The table below lists the elastic constant C11, shear modulus, elastic constant C33 and density of 10 crystals of space group I4/mmm, all calculated with SevenNet-0 in SevenNet 0.13.0.

```
crystal	C11 (GPa)	shear modulus (GPa)	C33 (GPa)	density (g/cm³)
Ba4SrO5	110.5	32.07	104.69	5.6
NbW2	319.0	38.63	296.21	15.2
CoNi2Pd	233.4	54.54	227.48	9.7
Hf2TiC3	455.6	151.05	541.44	10.3
Hf2Nb2C3	467.6	96.70	374.85	10.2
Ba4CaO5	103.6	30.37	87.74	5.4
Li2Ta2PbO7	310.1	68.36	91.12	7.8
Cs2Sr2BrCl5	34.2	9.58	40.34	3.0
Ti4CN2	573.7	161.56	510.90	5.0
CaZn2O3	196.5	51.58	242.83	5.3
```

Crystals with a higher shear modulus mostly have a higher elastic constant C11 as well, although the trend is not strict. One exception to this is CoNi2Pd, which has a higher shear modulus than NbW2 (54.54 GPa against 38.63 GPa), yet its elastic constant C11 of 233.4 GPa is lower than the 319.0 GPa of NbW2.

The highest elastic constant C11 in the table belongs to Ti4CN2 (573.7 GPa), and the lowest to Cs2Sr2BrCl5 (34.2 GPa). Splitting the table helps here: the 3 crystals that contain carbon reach a mean elastic constant C11 of 499.0 GPa, and the remaining ones 186.8 GPa.